# Calculated lattice parameter c, longitudinal speed of sound and Debye temperature for crystals of space group Pmm2

This table covers 10 crystals of space group Pmm2. Their lattice parameter c, longitudinal speed of sound and Debye temperature come from r2SCAN calculations run in GPAW 26.7.0.

```
crystal	c (Å)	longitudinal speed of sound (km/s)	elastic Debye temperature (K)
Si11Ge	5.461	8.45	615
AlGaSbP	5.824	5.44	357
AlGaSbAs	5.919	4.95	320
ZnCdSeS	5.823	4.32	247
Zn2Hg2SeS3	5.822	3.87	218
ZnHgSeS	5.883	3.73	208
ZnCdTeSe	6.141	3.71	206
ZnCdHg2SeS3	5.853	3.66	194
Cd2Hg2SeS3	5.957	3.52	175
ZnHgTeSe	6.163	3.32	180
```

Si11Ge has the highest Debye temperature, 615 K, while Cd2Hg2SeS3 has the lowest, 175 K. The Debye temperature and the longitudinal speed of sound mostly rise together across the table. The tendency fails for ZnHgTeSe and Cd2Hg2SeS3. Although ZnHgTeSe has the higher Debye temperature, 180 K against 175 K, its longitudinal speed of sound of 3.32 km/s is lower than the 3.52 km/s of Cd2Hg2SeS3.